The values below are calculated with r2SCAN+D3(BJ) in GPAW and cover the density, volume per atom and band gap of 9 crystals that contain sulfur. Only the mean atomic mass derives from the formula itself, not from the calculations.

| crystal | structure | density (g/cm³) | volume per atom (Å³) | mean atomic mass (u) | band gap (eV) |
|---|---|---|---|---|---|
| Zn4TeSe2S | Pm | 5.290 | 22.73 | 72 | 1.351 |
| GaIn3S4 | Pm | 4.517 | 24.93 | 68 | 1.305 |
| Zn4TeS3 | Amm2 | 4.760 | 21.16 | 61 | 1.265 |
| ZrSnSe2S2 | P3m1 | 4.940 | 24.20 | 72 | 0.877 |
| As4SeS | Pc | 5.165 | 22.01 | 68 | 0.000 |
| ReMoSe2S2 | P-6m2 | 7.219 | 19.33 | 84 | 0.000 |
| NbW3Se3S5 | P3m1 | 7.515 | 19.18 | 87 | 0.000 |
| NbMoSeS3 | P3m1 | 5.236 | 19.24 | 61 | 0.000 |
| W2Sn2Te3S5 | P3m1 | 7.008 | 22.67 | 96 | 0.000 |

The data show a broad trend in which the mean atomic mass is higher where the density is higher. The tendency does not hold for NbMoSeS3 and GaIn3S4. With a density of 5.236 g/cm³, NbMoSeS3 exceeds GaIn3S4 (4.517 g/cm³) in this respect, but its mean atomic mass of 61 u is lower than that of GaIn3S4, which is 68 u. NbMoSeS3 has the lighter atoms, yet GaIn3S4 has the lower density. This follows from the volumes per atom, 24.93 Å³ for GaIn3S4 and 19.24 Å³ for NbMoSeS3: dividing mass by volume per atom gives the lower density for GaIn3S4.